**Calculated substitution energy and maximum atomic spin moment for point defects in crystals that contain copper**

The following substitution energy and maximum atomic spin moment of 10 point defects in crystals that contain copper were calculated with Quantum ESPRESSO at the PBE level.

| crystal | crystal structure | defect | substitution energy (eV) | max. spin moment of an atom (μB) |
|---|---|---|---|---|
| ScGaCu2O4 | P-3m1 | Hg-doped, cell of 32 atoms | 9.40 | 0.08 |
| CuAgS | Cmcm | Co-doped, +1.5% biaxial strain in the (001) plane, cell of 24 atoms | 0.94 | 1.68 |
| CuAgBr2 | R3m | Hg-doped, cell of 28 atoms | 0.23 | 0.12 |
| AlCuS2 | I-42d | Ni-doped, cell of 32 atoms | 0.73 | 0.73 |
| NiCu | P4/mmm | Pt-doped, cell of 32 atoms | -0.50 | 0.18 |
| Li5CuSO2 | P4/mmm | N-doped, cell of 36 atoms | 4.69 | 0.62 |
| Hf2Cu | I4/mmm | Mn-doped, cell of 27 atoms | 1.17 | 3.49 |
| CuInS2 | I-42d | Ni-doped, cell of 32 atoms | 0.57 | 0.72 |
| TiAl4Cu | P4/nmm | V-doped, cell of 24 atoms | 0.44 | 0.05 |
| FeCu2SnS4 | Fmm2 | Ge-doped, cell of 32 atoms | 0.10 | 3.02 |

The maximum atomic spin moment and the substitution energy show no clear relation in this table. The substitution energy of Hg-doped ScGaCu2O4, 9.40 eV, is the highest substitution energy listed, while that of Pt-doped NiCu, -0.50 eV, is the lowest substitution energy.

Only neutral defects are considered. The pure elements serve as the source and sink for added or removed atoms.